# Lattice parameter a and density for crystals of space group Pm-3m that contain nitrogen

The table below lists the lattice parameter a and density of 13 crystals of space group Pm-3m that contain nitrogen, calculated with LAK in VASP 6.6.1. The mean atomic mass is not a result of the calculations but follows directly from the formula.

| crystal | a (Å) | mean atomic mass (u) | density (g/cm³) |
|---|---|---|---|
| Al4PN3 | 4.361 | 23 | 3.623 |
| Ca3SbN | 4.884 | 51 | 3.650 |
| Ti3AlN | 4.151 | 37 | 4.283 |
| Sr3SbN | 5.235 | 80 | 4.614 |
| Ca3BiN | 4.930 | 69 | 4.755 |
| Sc3ZrN4 | 4.558 | 35 | 4.947 |
| GaAl3N4 | 4.098 | 26 | 4.988 |
| Sc3InN4 | 4.583 | 38 | 5.273 |
| AlSn3N | 4.779 | 79 | 6.041 |
| ScGa3N4 | 4.335 | 39 | 6.323 |
| TiGa3N4 | 4.291 | 39 | 6.582 |
| ScIn3N4 | 4.669 | 56 | 7.269 |
| Hf4BN3 | 4.616 | 96 | 12.946 |

Crystals with a higher mean atomic mass mostly have a larger lattice parameter a as well. This does not hold for Ti3AlN and Al4PN3. The mean atomic mass of Ti3AlN is higher (37 u against 23 u), while its lattice parameter a is smaller (4.151 Å against 4.361 Å). Of all entries, Sr3SbN has the largest lattice parameter a (5.235 Å) and GaAl3N4 the smallest (4.098 Å). The 3 crystals that contain gallium have a mean lattice parameter a of 4.241 Å, while the others average 4.677 Å.